# Computed electron affinity, band gap and mean nearest-neighbour distance for a set of films that contain antimony

The following table gathers calculated values of the electron affinity, band gap and mean nearest-neighbour distance for 10 films that contain antimony. All of them come from WC calculations carried out in SIESTA 5.4.2.

| crystal | crystal structure | film | electron affinity (eV) | band gap (eV) | mean nearest-neighbour distance (Å) |
|---|---|---|---|---|---|
| MgGeSb2(11-20) | P3m1 | 4.4 Å | 4.17 | 0.8 | 2.626 |
| Sn2SbCl(11-20) | R-3m | 4.5 Å | 4.11 | 0.2 | 2.812 |
| Sn2Sb2Se5(010) | Cm | 11.8 Å | 3.98 | 0.7 | 2.715 |
| In2SbAs(11-20) | R3m | 8.9 Å | 3.90 | 0.8 | 2.697 |
| LuScBiSb(11-20) | R3m | 4.3 Å | 3.82 | 0.4 | 2.849 |
| AlInSbN(11-20) | P3m1 | 3.9 Å | 3.49 | 1.5 | 2.084 |
| CdSb(001) | Pbca | 4.3 Å | 3.26 | 1.1 | 2.753 |
| AlInSbN3(100) | – | 10 Å, Sb at the surface | 2.98 | 1.9 | 1.984 |
| NaZnSb(100) | P4/nmm | 4.4 Å | 2.64 | 0.5 | 2.771 |
| SrCuSb(11-20) | P6_3/mmc | 4.5 Å | 2.40 | 1.3 | 2.699 |

Of the crystals in the table, LuScBiSb(11-20) has the largest mean nearest-neighbour distance, at 2.849 Å, and AlInSbN3(100) the smallest, at 1.984 Å. Crystals with a larger mean nearest-neighbour distance mostly show a smaller band gap, even if a few do not follow this pattern. A counterexample is provided by SrCuSb(11-20) and MgGeSb2(11-20). With a mean nearest-neighbour distance of 2.699 Å, SrCuSb(11-20) lies above MgGeSb2(11-20) at 2.626 Å, but its band gap, at 1.3 eV, is larger than the 0.8 eV found for MgGeSb2(11-20).